For 6 crystals that contain gallium, volume per atom, density and formation energy were calculated with TPSS, using VASP. The results are collected below.

```
crystal	volume per atom (Å³)	density (g/cm³)	formation energy (eV/atom)
Ga2TeS2 (I4_1md)	26.504	4.15	-0.5881
Sc2GaInSe6 (P-6m2)	26.078	4.76	-0.9759
Sc2GaInS6 (P-6m2)	22.293	3.48	-1.1362
Ga6SbP5 (P3m1)	21.950	4.38	-0.3141
Sc2GaInO6 (P-6m2)	12.236	5.03	-2.5958
Sc2GaInO6 (R3)	11.626	5.29	-2.6552
```

Crystals with higher densities mostly have smaller volumes per atom. Compare Ga2TeS2 and Sc2GaInS6. With 4.15 g/cm³, the density of Ga2TeS2 is higher than the 3.48 g/cm³ of Sc2GaInS6, yet its volume per atom, 26.504 Å³, is larger than 22.293 Å³. The higher density of Ga2TeS2 comes from the mass of its atoms. They weigh 66.2 u on average, against 46.7 u for Sc2GaInS6. This more than offsets the larger volume per atom of Ga2TeS2, because density is mean atomic mass over volume per atom. The volume per atom ranges from 11.626 Å³ for Sc2GaInO6 (R3) to 26.504 Å³ for Ga2TeS2.